We start with 12 crystals of space group R-3m. Their density of states near the Fermi level, net spin moment per atom and degree of spin polarisation near the Fermi level were calculated with WC in FLEUR MaX-R8.1, and the table shows the results. The structures themselves come from an earlier relaxation with PBEsol, not from the method used for the properties. Unlike the other columns, the mean atomic mass needs no calculation of this kind, since it is fixed by the formula.

<table>
<tr><th>crystal</th><th>DOS within 0.2 eV of the Fermi level (states/eV per atom)</th><th>net moment per atom (μB)</th><th>degree of spin polarisation (%)</th><th>mean atomic mass (u)</th></tr>
<tr><td>TiTaO4</td><td>0.692</td><td>0.160</td><td>90.0</td><td>48.8</td></tr>
<tr><td>CrFe3</td><td>1.131</td><td>1.349</td><td>20.1</td><td>54.9</td></tr>
<tr><td>Fe2Co3Ni3</td><td>1.405</td><td>1.513</td><td>75.9</td><td>58.1</td></tr>
<tr><td>TaCrC2</td><td>0.551</td><td>0.394</td><td>31.7</td><td>64.2</td></tr>
<tr><td>Fe4Rh</td><td>1.393</td><td>1.994</td><td>2.3</td><td>65.3</td></tr>
<tr><td>Zr2FeNi3</td><td>1.101</td><td>0.146</td><td>30.8</td><td>69.1</td></tr>
<tr><td>Co6HgSn</td><td>1.405</td><td>1.049</td><td>69.9</td><td>84.1</td></tr>
<tr><td>Ni3Pt</td><td>1.562</td><td>0.578</td><td>75.8</td><td>92.8</td></tr>
<tr><td>Zr2FePd3</td><td>1.103</td><td>0.259</td><td>35.8</td><td>92.9</td></tr>
<tr><td>RbNdTe2</td><td>3.996</td><td>0.750</td><td>100.0</td><td>121.2</td></tr>
<tr><td>RbSmTe2</td><td>2.081</td><td>1.261</td><td>94.7</td><td>122.8</td></tr>
<tr><td>CsNdTe2</td><td>4.012</td><td>0.750</td><td>100.0</td><td>133.1</td></tr>
</table>

Of all the crystals in the table, CsNdTe2 has the highest density of states near the Fermi level, at 4.012 states/eV per atom, and TaCrC2 the lowest density of states near the Fermi level, at 0.551 states/eV per atom. A higher mean atomic mass and a higher density of states near the Fermi level tend to go together in these crystals, even if not every crystal fits the pattern. Zr2FePd3 and Fe2Co3Ni3 are an example that does not fit. Although the mean atomic mass of Zr2FePd3 is higher (92.9 u, versus 58.1 u for Fe2Co3Ni3), its density of states near the Fermi level is lower (1.103 states/eV per atom, versus 1.405 states/eV per atom). The mean atomic mass of RbNdTe2, 121.2 u, is close to the 122.8 u of RbSmTe2, but the two crystals are clearly apart in density of states near the Fermi level, with 3.996 states/eV per atom and 2.081 states/eV per atom. The 3 crystals that contain tellurium have a mean density of states near the Fermi level of 3.363 states/eV per atom, while the rest average 1.149 states/eV per atom.